### The work function and density of states near the Fermi level of films that contain nickel, calculated

For 15 films that contain nickel, the table shows work function and density of states near the Fermi level. These are results of PBE calculations run in SIESTA. Before these calculations, each structure was relaxed using PBEsol.

```
crystal         crystal structure                    film  work function (eV)  DOS within 0.2 eV of the Fermi level (states/eV per atom)
NiGe(100)                    Pnma                  10.6 Å               4.447                                                      0.439
In3NiPd(11-20)               P3m1                   8.9 Å               4.119                                                      0.439
NiPdGe2(100)               Pmn2_1                   5.2 Å               4.257                                                      0.416
Fe2Ni3(001)                     –  9 Å, Fe at the surface               4.388                                                      1.222
AlNi(110)               CsCl type                  12.1 Å               4.570                                                      0.475
NiPdSi2(010)               Pmn2_1                  10.7 Å               4.593                                                      0.336
NiPtSi2(100)               Pmn2_1                   5.2 Å               4.517                                                      0.435
NiAs2(100)                   Pnnm                   7.1 Å               4.716                                                      0.481
Ni2SiGe(010)               Pmc2_1                  11.3 Å               4.080                                                      0.518
HfNi4W(100)                  C2/m                  15.6 Å               4.234                                                      0.625
TiNiSi4(11-20)               R-3m                   7.3 Å               4.384                                                      0.473
CoNiB2(010)                  Amm2                   8.6 Å               4.776                                                      0.518
NiS(001)                rock salt                  18.6 Å               5.040                                                      0.773
Ni6SiSe2(100)                I4mm                   5.3 Å               4.483                                                      0.951
NiB(001)                     Cmcm                   4.5 Å               5.120                                                      0.297
```

The density of states near the Fermi level and the work function appear unrelated across this table. The lowest density of states near the Fermi level is that of NiB(001), 0.297 states/eV per atom. The highest is that of Fe2Ni3(001), 1.222 states/eV per atom.